Calculated substitution energy and gap between filled and empty levels of 8 point defects in crystals that contain silicon are collected in the table. All values were obtained with SG4 in VASP.

```
crystal,crystal structure,defect,substitution energy (eV),gap between filled and empty levels (eV)
Sc2Si2O7,C2/m,"Lu-doped, cell of 33 atoms",-0.1,4.484
SrSiO3,cubic perovskite,"Ge-doped, cell of 40 atoms",2.8,2.292
CdCu2SiS4,Pmn2_1,"Ge-doped, cell of 32 atoms",0.9,0.948
SiC,P6_3mc,"Au-doped, cell of 32 atoms",5.9,0.000
ZnCuAgSiTe4,I-4,"B-doped, cell of 32 atoms",1.1,0.000
ZrSiO4,I4_1/amd,"Ge-doped, cell of 36 atoms",3.7,4.694
MgCu2SiSe4,Pmn2_1,"S-doped, cell of 32 atoms",-0.4,0.952
ScSiSe3,–,"Ge-doped, sheet, cell of 40 atoms",0.5,1.075
```

Crystals that contain oxygen, 3 in number, have a mean gap between filled and empty levels of 3.823 eV, whereas the others have one of 0.595 eV. No systematic trend connects the substitution energy with the gap between filled and empty levels in the table.